**Maximum gap near the Fermi level, defect formation energy and maximum shift of a host atom of oxygen interstitials in crystals that contain sulfur**

The table lists maximum gap near the Fermi level, defect formation energy and maximum shift of a host atom for 10 oxygen interstitials in crystals that contain sulfur. All values were calculated with r2SCAN in the unnamed code.

```
crystal      crystal structure                            defect  max. gap near the Fermi level (eV)  defect formation energy (eV)  max. shift of a host atom (Å)
Y4Te4SeS                  Imm2  O interstitial, cell of 31 atoms                               0.953                         -3.85                          1.996
BaS2                      C2/c  O interstitial, cell of 25 atoms                               1.743                         -1.13                          0.342
Mg2SeS                     R3m  O interstitial, cell of 33 atoms                               2.788                         -0.63                          0.714
CsFeS2                    Immm  O interstitial, cell of 33 atoms                               1.111                         -0.62                          0.284
MgIn2S4                 spinel  O interstitial, cell of 29 atoms                               1.567                         -0.44                          0.499
Be4Se3S                  P-43m  O interstitial, cell of 65 atoms                               2.722                         -0.28                          0.650
Zn4Te2SeS                   Cm  O interstitial, cell of 33 atoms                               1.568                         -0.24                          0.728
Zn2CdS3                  I-4m2  O interstitial, cell of 31 atoms                               1.972                          0.10                          0.590
Cd5SeS4                    R3m  O interstitial, cell of 31 atoms                               1.114                          0.13                          0.700
Zn5Cd2Se2S5                R3m  O interstitial, cell of 43 atoms                               1.763                          0.36                          0.541
```

Here the maximum shift of a host atom varies without a clear connection to the defect formation energy.